The following 13 crystals that contain lithium are listed with their density of states near the Fermi level, volume per atom and band gap, as calculated in VASP 6.6.1 with PBEsol.

```
crystal     structure  DOS within 0.2 eV of the Fermi level (states/eV per atom)  volume per atom (Å³)  band gap (eV)
LiCoTe2          R-3m                                                       0.51                  20.6          0.000
LiAs           P4/mmm                                                       0.25                  15.7          0.000
NaLi2Ga2       I4/mmm                                                       0.40                  20.7          0.000
Li4AlAgAu2       R-3m                                                       0.32                  14.3          0.000
Li2AgBi       Heusler                                                       0.31                  18.0          0.000
Li2Sc          I4/mmm                                                       0.94                  19.9          0.000
LiMgGa2Ge2       P3m1                                                       0.29                  18.0          0.000
LiIn2Cu         F-43m                                                       0.27                  18.1          0.000
Li4InAgPb2       R-3m                                                       0.32                  18.7          0.000
LiY2Pt        Heusler                                                       0.77                  21.0          0.000
Li2CuSn         F-43m                                                       0.25                  15.0          0.000
Li6PtPb2        P-62m                                                       0.24                  18.0          0.000
LiScTaS4         P2/m                                                       0.28                  18.4          0.000
```

Volume per atom and density of states near the Fermi level tend to rise together: where volume per atom is larger, density of states near the Fermi level is mostly higher. LiIn2Cu and Li4AlAgAu2 depart from this. The volume per atom of LiIn2Cu is larger (18.1 Å³ against 14.3 Å³), but its density of states near the Fermi level is lower (0.27 states/eV per atom against 0.32 states/eV per atom). Volume per atom ranges from 14.3 Å³ for Li4AlAgAu2 to 21.0 Å³ for LiY2Pt. Measured band gaps are usually larger than those from PBEsol.